Calculated density of states near the Fermi level, substitution energy and distance to the site's neighbours of point defects in crystals that contain copper

The data set covers 12 point defects in crystals that contain copper. For each of them the density of states near the Fermi level, substitution energy and distance to the site's neighbours were calculated in VASP with PBEsol, and the results are listed in the table.

```
crystal   crystal structure                      defect  DOS within 0.4 eV of the Fermi level (states/eV per atom)  substitution energy (eV)  mean distance to neighbours (Å)
NbCu              NiAs type  Sc-doped, cell of 32 atoms                                                        0.9                    -1.063                            2.621
TiAl4Cu                Cmmm  Li-doped, cell of 24 atoms                                                        0.5                     0.595                            2.640
TiAlCu6                Pmm2  Ga-doped, cell of 32 atoms                                                        0.5                     0.460                            2.590
Cu3AsSe4              I-42m   I-doped, cell of 32 atoms                                                        0.4                     0.178                            2.709
Al4CuIr                I422  Ru-doped, cell of 24 atoms                                                        0.4                     0.686                            2.545
KCu4S3               P4/mmm   I-doped, cell of 32 atoms                                                        0.4                     0.139                            2.833
AlCuIr                 Pmmm  Ag-doped, cell of 24 atoms                                                        0.4                     0.322                            2.820
CuS                P6_3/mmc  Se-doped, cell of 36 atoms                                                        0.3                     0.571                            2.328
Cu                      fcc  Ag-doped, cell of 27 atoms                                                        0.3                     0.453                            2.579
Al2Cu          antifluorite  Sn-doped, cell of 24 atoms                                                        0.3                     0.431                            2.553
SrCu4As2               R-3m   Y-doped, cell of 28 atoms                                                        0.2                    -0.269                            3.205
CaCuH3     cubic perovskite  Ga-doped, cell of 40 atoms                                                        0.1                     2.014                            1.985
```

The substitution energy ranges from -1.063 eV for Sc-doped NbCu up to 2.014 eV for Ga-doped CaCuH3. Across the table, crystals with a larger distance to the site's neighbours tend to have a lower substitution energy, although the trend is not strict.

An example that runs the other way is Li-doped TiAl4Cu, whose distance to the site's neighbours of 2.640 Å is larger than the 2.553 Å of Sn-doped Al2Cu, while its substitution energy, 0.595 eV, is higher than the 0.431 eV found for Sn-doped Al2Cu. In addition, the data set shows Ag-doped AlCuIr with a larger distance to the site's neighbours than Sc-doped NbCu (2.820 Å and 2.621 Å, respectively), and Ag-doped AlCuIr still ends up with a higher substitution energy, 0.322 eV as opposed to -1.063 eV. Although the distance to the site's neighbours of Sc-doped NbCu is close to that of Ga-doped TiAlCu6, at 2.621 Å compared with 2.590 Å, the two crystals have clearly different substitution energies, -1.063 eV for Sc-doped NbCu and 0.460 eV for Ga-doped TiAlCu6.